Calculations with PET-OMat-S in UPET gave the volume per atom and estimated Vickers hardness of the 9 crystals that contain arsenic listed here.

```
crystal       structure  volume per atom (Å³)  estimated Vickers hardness (GPa)
Al2Ga2SbAsP2         C2                 23.59                               6.0
Al6As5P            P3m1                 23.08                               6.2
AlGa3InAs4P          Cm                 24.18                               5.4
In4SbAs2P            Cm                 30.47                               3.5
AlGa5As6           P3m1                 23.77                               5.9
Al2Ga2SbAs2P       Aem2                 24.40                               5.6
In8As5P3           Amm2                 28.41                               4.2
Ga6Sb3AsP2         P31m                 25.86                               4.7
GaIn4As5           Imm2                 28.42                               4.1
```

At 30.47 Å³, In4SbAs2P showed the largest volume per atom of the table. Al6As5P showed the smallest volume per atom, at 23.08 Å³. Volume per atom and estimated Vickers hardness tended to move in opposite directions: where the volume per atom was larger, the estimated Vickers hardness was mostly lower. One exception was Al2Ga2SbAs2P: its volume per atom was larger than that of AlGa3InAs4P (24.40 Å³ against 24.18 Å³), yet its estimated Vickers hardness was higher (5.6 GPa against 5.4 GPa). The mean volume per atom was 23.80 Å³ for the 5 crystals that contain aluminium, and 28.29 Å³ for the rest. It was not shown by calculations of this kind that all of these crystals can be made, and some exist only on paper.